## Calculated elastic constant C33, elastic constant C44 and Poisson's ratio of crystals that contain nitrogen

This table holds calculated elastic constant C33, elastic constant C44 and Poisson's ratio for 16 crystals that contain nitrogen. The method is PET-OMAD-S, and the program is UPET.

| crystal | C33 (GPa) | C44 (GPa) | Poisson's ratio |
|---|---|---|---|
| AlMoN2 (P3m1) | 492.21 | 18.3 | 0.414 |
| TiMo2N (P4/nmm) | 474.30 | 98.2 | 0.306 |
| TaV5CN5 (P3m1) | 459.55 | 182.9 | 0.279 |
| Ti5V2C2N5 (R3m) | 446.14 | 195.3 | 0.247 |
| HfTi4CN4 (R3m) | 435.02 | 194.3 | 0.231 |
| Zr3MoN4 (P-6m2) | 411.98 | 121.9 | 0.289 |
| Sc2GaN3 (P-3m1) | 401.03 | 81.9 | 0.284 |
| Zr3Hf2N5 (R-3m) | 378.95 | 189.1 | 0.262 |
| Y2ScInN4 (R-3m) | 311.48 | 88.4 | 0.248 |
| V3Ga3N8 (P-6) | 276.67 | 34.6 | 0.379 |
| GaInN2 (P4/nmm) | 274.35 | 74.5 | 0.291 |
| Al5GaAs2N4 (P3m1) | 247.25 | 50.4 | 0.323 |
| MgZr2BrN3 (P4/mmm) | 232.40 | 37.5 | 0.274 |
| AlGa4P4N (R3m) | 191.62 | 41.5 | 0.285 |
| Ga3BiN2 (I-4m2) | 162.70 | 4.6 | 0.392 |
| Sr2BN2Cl (R-3m) | 74.01 | 7.9 | 0.360 |

Poisson's ratio ranges from 0.231 for HfTi4CN4 to 0.414 for AlMoN2. By and large, the crystals with the higher Poisson's ratio are those with the lower elastic constant C44. TiMo2N and MgZr2BrN3 break the pattern. The Poisson's ratio of TiMo2N is higher (0.306 against 0.274), but its elastic constant C44 is higher (98.2 GPa against 37.5 GPa). The 3 crystals that contain carbon have a mean Poisson's ratio of 0.252. The others average 0.316.